Below are 12 crystals of three elements. For each, the table gives shear modulus, Debye temperature and linear thermal expansion coefficient at 300 K, calculated with PET-OMAD-S in UPET.

```
crystal   structure  shear modulus (GPa)  elastic Debye temperature (K)  linear thermal expansion at 300 K (×10⁻⁶/K)
Cd2SeS           Cm                15.49                         193.07                                         3.84
YSc3Ag4       Im-3m                29.76                         257.98                                        16.01
Al3GaSb4      I-42m                28.78                         270.03                                         3.43
Al3InAs4         Pm                32.30                         316.06                                         5.18
CaCd3F8       Pm-3m                31.01                         334.99                                        18.09
TaPdSi         Pnma                77.07                         347.21                                        10.26
ScZrRu2      P4/mmm                71.31                         377.64                                         8.07
VInFe2      Heusler                78.51                         421.57                                         9.82
Al2AsP        I-42d                38.89                         423.85                                         3.11
ZrHf2C3      I4/mmm               150.75                         531.85                                         5.95
SiGe3O8        Immm               140.20                         785.08                                         5.62
ScZr2B6        R-3m               200.69                         924.84                                         5.45
```

ScZr2B6 has the highest shear modulus in the table, at 200.69 GPa. Cd2SeS has the lowest shear modulus, at 15.49 GPa. Shear modulus and Debye temperature tend to move together. Where the shear modulus is higher, the Debye temperature is mostly higher. One exception is TaPdSi compared with Al2AsP. The shear modulus of TaPdSi is higher (77.07 GPa against 38.89 GPa). Its Debye temperature, 347.21 K, is still lower than the 423.85 K of Al2AsP. Of the crystals listed, 3 contain zirconium. On average their shear modulus is 140.92 GPa, against 52.45 GPa for the rest.